The table holds calculated volume per atom, transverse speed of sound and formation energy for 9 crystals that contain gold. The method was r2SCAN, and the program was GPAW.

```
crystal	structure	volume per atom (Å³)	transverse speed of sound (km/s)	formation energy (eV/atom)
Au2Pb	cubic Laves	21.9	1.14	-0.07
Au2Bi	cubic Laves	21.8	1.19	0.02
AgAu3	Cu3Au type	17.7	1.23	-0.06
Ga2Au	antifluorite	19.0	1.39	-0.25
NbAu3Te3Se	R3m	30.2	1.50	-0.34
AlCd2AuTe4	I-42m	32.4	1.66	-0.46
MgAu	CsCl type	17.6	1.80	-0.62
LuAuSn	half-Heusler	24.0	2.08	-0.90
ScAuSn	half-Heusler	22.6	2.39	-0.87
```

The transverse speed of sound ranges from 1.14 km/s for Au2Pb to 2.39 km/s for ScAuSn. There is a trend. A higher transverse speed of sound tends to go with a lower formation energy. The trend fails for Au2Bi and Au2Pb. Their transverse speed of sound values are 1.19 km/s and 1.14 km/s. Their formation energy values are 0.02 eV/atom and -0.07 eV/atom. The formation energy of Au2Bi is higher, although its transverse speed of sound is higher.